Here we turn to 9 sulfur-doped crystals. Their gap between filled and empty levels and change in volume per atom, as calculated with rev-vdW-DF2 in VASP, are listed in the table that follows.

```
crystal      crystal structure                     defect  gap between filled and empty levels (eV)  change in volume (%)
WMo3Te6Se2                P3m1  S-doped, cell of 36 atoms                                       0.1                  −0.4
Sb4Te5Se                   R3m  S-doped, cell of 40 atoms                                       0.2                  −0.4
BiSbTeSe2                   Cm  S-doped, cell of 30 atoms                                       0.3                  −0.5
InI                       Cmcm  S-doped, cell of 24 atoms                                       0.0                  −5.0
AlBN2                       Cm  S-doped, cell of 32 atoms                                       0.0                   4.7
WMoTe3Se                 P-3m1  S-doped, cell of 36 atoms                                       0.3                  −1.0
ZrHf3Se8                  P2/m  S-doped, cell of 24 atoms                                       0.3                  −0.7
GeBi2Sb2Te7               P3m1  S-doped, cell of 36 atoms                                       0.2                  −1.0
InBr                      Cmcm  S-doped, cell of 24 atoms                                       0.0                  −4.9
```

The change in volume per atom does not appear to follow the gap between filled and empty levels in any clear way across this table. The change in volume per atom ranges from −5.0 % for S-doped InI up to 4.7 % for S-doped AlBN2.